# Minimum direct gap, effective electron mass and effective hole mass computed for a set of crystals of space group P2/m

The table lists the minimum direct gap, effective electron mass and effective hole mass of 11 crystals of space group P2/m, calculated with r2SCAN in VASP 6.6.1. Before these calculations, the structures had been relaxed with PBEsol. The mean atomic mass was not a result of the calculations. It followed directly from the formula.

\begin{tabular}{lrrrr}
\hline
crystal & minimum direct gap (eV) & electron mass (mₑ) & mean atomic mass (u) & hole mass (mₑ) \\
\hline
NaLaMg4P4 & 1.3 & 0.5 & 38 & 0.399 \\
NaLaMg4As4 & 1.2 & 0.4 & 56 & 0.321 \\
ScGaN2 & 1.6 & 0.4 & 36 & 0.548 \\
NaLaMg4Sb4 & 0.8 & 0.4 & 75 & 0.277 \\
Sc2InBN4 & 1.6 & 0.3 & 34 & 0.680 \\
Y2ScInN4 & 1.2 & 0.3 & 49 & 0.455 \\
NaLaMg4Bi4 & 0.8 & 0.3 & 110 & 0.206 \\
YAl2GaN4 & 1.9 & 0.3 & 34 & 0.460 \\
GeSn3O8 & 1.7 & 0.2 & 46 & 1.449 \\
MgInSe2I & 1.3 & 0.2 & 85 & 0.466 \\
MgGaSe2I & 1.1 & 0.2 & 76 & 0.410 \\
\hline
\end{tabular}

The calculated effective hole mass was largest for GeSn3O8 (1.449 mₑ) and smallest for NaLaMg4Bi4 (0.206 mₑ). As a tendency, the effective hole mass was larger for crystals with a larger minimum direct gap. YAl2GaN4 was an exception when compared with Sc2InBN4. Its minimum direct gap was larger, 1.9 eV against 1.6 eV, and yet its effective hole mass was smaller, 0.460 mₑ against 0.680 mₑ.